### Data set of distance to the site's neighbours, substitution energy and change in volume per atom for point defects in crystals that contain calcium

This data set lists the distance to the site's neighbours, substitution energy and change in volume per atom of 12 point defects in crystals that contain calcium, all calculated with r2SCAN in the unnamed code.

| crystal | crystal structure | defect | mean distance to neighbours (Å) | substitution energy (eV) | change in volume (%) |
|---|---|---|---|---|---|
| Ca3LiMgB3N6 | R-3m | O-doped, cell of 28 atoms | 1.350 | -1.480 | 0.362 |
| SrCa2Cu3O6 | Cmmm | Cl-doped, cell of 24 atoms | 2.189 | 1.908 | 5.755 |
| Ca2NbBiO6 | Amm2 | La-doped, cell of 40 atoms | 2.372 | -0.377 | 2.497 |
| CaSi2 | R-3m | Ge-doped, −1.2% biaxial strain in the (0001) plane, cell of 48 atoms | 2.428 | -0.111 | 0.026 |
| CaF2 | fluorite | Cl-doped, cell of 48 atoms | 2.603 | 3.485 | 2.935 |
| Ca4In2N | I4_1/amd | Se-doped, cell of 28 atoms | 2.771 | -0.617 | 5.705 |
| CaAu2Ge2 | I4/mmm | Sb-doped, cell of 25 atoms | 2.833 | 0.018 | 2.441 |
| CaNbPd6 | P4/mmm | Mg-doped, cell of 32 atoms | 2.838 | 0.157 | -1.346 |
| CaYMg4 | F-43m | Mn-doped, cell of 24 atoms | 2.989 | 0.386 | -1.237 |
| CaAl2Ni3 | P6/mmm | Zr-doped, cell of 36 atoms | 3.079 | -0.229 | -1.431 |
| Ca3Ag3SbAs2 | P-62m | Au-doped, cell of 54 atoms | 3.176 | -0.127 | -0.095 |
| Sr2Ca2BiSbO | I4mm | As-doped, cell of 35 atoms | 3.291 | -0.609 | -1.543 |

The distance to the site's neighbours ranges from 1.350 Å for O-doped Ca3LiMgB3N6 to 3.291 Å for As-doped Sr2Ca2BiSbO. Looking at the distance to the site's neighbours and the change in volume per atom side by side, one tends to fall as the other rises. Not every pair follows the trend. Se-doped Ca4In2N, whose distance to the site's neighbours is larger than that of O-doped Ca3LiMgB3N6 (2.771 Å versus 1.350 Å), has a change in volume per atom of 5.705 %, which is larger than the 0.362 % found for O-doped Ca3LiMgB3N6. The distance to the site's neighbours hardly separates Sb-doped CaAu2Ge2 (2.833 Å) from Mg-doped CaNbPd6 (2.838 Å), whereas the change in volume per atom does: 2.441 % for Sb-doped CaAu2Ge2 and -1.346 % for Mg-doped CaNbPd6. For all defects, the charge is zero and the energy is based on exchanging atoms with the pure elements.